Calculated formation energy and band gap for crystals of space group P-3m1 that contain bismuth

In this exercise we look at 8 crystals of space group P-3m1 that contain bismuth. For each one, the formation energy and band gap were calculated with r2SCAN, using the unnamed code. Keep in mind that some of these crystals exist only on paper, and calculations of this kind cannot tell us whether all of them can be made.

| crystal | formation energy (eV/atom) | band gap (eV) |
|---|---|---|
| La2Al3BiO9 | -3.1445 | 3.474 |
| LaGa2BiO6 | -2.1705 | 2.626 |
| LaAl2BiO6 | -2.6815 | 2.626 |
| LaSc2BiO6 | -3.0847 | 1.807 |
| LaLu2BiO6 | -3.0940 | 1.543 |
| AgPtBi2 | -0.1446 | 0.000 |
| InBi2N3 | 0.6293 | 0.000 |
| Ni2SnBi | -0.0881 | 0.000 |

Here the two properties run against each other: where the formation energy is higher, the band gap is usually smaller. An exception appears with LaGa2BiO6 and LaLu2BiO6. Although LaGa2BiO6 has the higher formation energy (-2.1705 eV/atom against -3.0940 eV/atom), its band gap of 2.626 eV is larger than the 1.543 eV of LaLu2BiO6.